For 9 films with (010) faces that contain oxygen, we worked out the band gap, electron affinity and ionisation energy. The method was r2SCAN+D3(BJ)-ATM, and the program was the unnamed code. The table shows the values.

| crystal | crystal structure | film | band gap (eV) | electron affinity (eV) | ionisation energy (eV) |
|---|---|---|---|---|---|
| SrCa4O5(010) | C2/m | 3.4 Å | 2.68 | 1.09 | 3.774 |
| Na2LiRh3O6(010) | C2/m | 9.4 Å | 0.18 | 3.45 | 3.630 |
| ScIn2Cu3O6(010) | C2/m | 4.9 Å | 0.91 | 3.62 | 4.536 |
| Al2SiGeO7(010) | Cm | 11.8 Å | 3.70 | 3.69 | 7.395 |
| TaNbO5(010) | P2_1/m | 7.7 Å | 2.96 | 3.80 | 6.754 |
| Sc2TaNbO8(010) | Cmmm | 6.9 Å | 3.51 | 3.83 | 7.343 |
| NbVO5(010) | Cm | 7.4 Å | 2.34 | 4.97 | 7.310 |
| SiGeO4(010) | P2_1/c | 6.6 Å | 3.85 | 5.06 | 8.912 |
| Ga2O3(010) | Pbcn | 7.5 Å | 1.56 | 5.29 | 6.844 |

Of all the crystals, SiGeO4(010) has the highest ionisation energy (8.912 eV). Na2LiRh3O6(010) has the lowest ionisation energy (3.630 eV). Crystals with a larger band gap mostly have a higher ionisation energy as well. This is a trend, not a strict rule. SrCa4O5(010) does not fit the trend when compared with Ga2O3(010). It has the larger band gap of the two (2.68 eV and 1.56 eV). However, its ionisation energy is lower (3.774 eV and 6.844 eV).